Listed below are the effective electron mass, band gap and effective hole mass of 9 crystals that contain oxygen, as calculated in GPAW 26.7.0 with r2SCAN. The calculations were performed on crystal structures that had first been relaxed with PBE.

| crystal | electron mass (mₑ) | band gap (eV) | hole mass (mₑ) |
|---|---|---|---|
| YAlO3 (R-3c) | 1.05 | 5.66 | 0.96 |
| Li2ZnSi2O6 (P2) | 0.53 | 4.52 | 2.34 |
| YGaO3 (R-3c) | 0.51 | 4.35 | 1.13 |
| NaLiTa2O6 (R3) | 0.92 | 3.79 | 2.73 |
| Sr2Bi2BrClO4 (Amm2) | 0.67 | 3.72 | 2.68 |
| Ge2N2O (Cmc2_1) | 0.31 | 3.09 | 1.47 |
| Hf3GeO8 (Cmmm) | 0.58 | 2.92 | 2.03 |
| BaSrSnPbO6 (P3m1) | 0.47 | 2.09 | 2.49 |
| NbSi2BiO8 (I-4m2) | 1.59 | 1.23 | 0.59 |

For the crystals considered here, the effective electron mass and the effective hole mass vary largely independently of each other. Of the crystals in the table, NbSi2BiO8 has the largest effective electron mass (1.59 mₑ) and Ge2N2O the smallest (0.31 mₑ).